## Mean nearest-neighbour distance and density across crystals that contain cadmium

The values below are calculated with PET-OMat-S in UPET 0.3.1 and cover the mean nearest-neighbour distance and density of 14 crystals that contain cadmium. Only the mean atomic mass derives from the formula itself, not from the calculations.

```
crystal               mean nearest-neighbour distance (Å)  density (g/cm³)  mean atomic mass (u)
CdHg7Te2S6 (P3m1)                                   2.618             6.98                   123
ZnCdSn2O6 (Cm)                                      2.053             6.02                    51
Cd3HgTe3S (P3m1)                                    2.757             5.85                   119
CdCu2SnO4 (P-3m1)                                   1.921             5.80                    53
CdTiO3 (R-3)                                        1.965             5.63                    42
Cd2Ge2Te2SeS (Pmm2)                                 2.680             5.62                    92
CdAg2SnTe2Se2 (Fmm2)                                2.697             5.60                   108
Mg2ZnCdO4 (P4/mmm)                                  2.226             5.44                    36
CdSnAs2 (I-42d)                                     2.672             5.34                    95
Zn2CdSe2S (I-4m2)                                   2.472             4.93                    72
Cd4SeS3 (Amm2)                                      2.585             4.79                    78
BeCd2SeS2 (P3m1)                                    2.389             4.50                    63
Ga2CdS4 (Cccm)                                      2.391             4.12                    54
CsLiCdF4 (P4/mmm)                                   2.385             3.69                    47
```

The largest mean nearest-neighbour distance belongs to Cd3HgTe3S, with 2.757 Å. At the other end, the mean nearest-neighbour distance of CdCu2SnO4 is smallest, with 1.921 Å. Crystals with a larger mean nearest-neighbour distance tend to have a higher mean atomic mass as well, although the trend is not strict. The tendency does not hold for Mg2ZnCdO4 and CdCu2SnO4. With a mean nearest-neighbour distance of 2.226 Å, Mg2ZnCdO4 exceeds CdCu2SnO4 (1.921 Å) in this respect, but its mean atomic mass of 36 u is lower than that of CdCu2SnO4, which is 53 u. Close agreement in mean nearest-neighbour distance, 2.618 Å for CdHg7Te2S6 and 2.585 Å for Cd4SeS3, comes with a clear difference in mean atomic mass, 123 u and 78 u.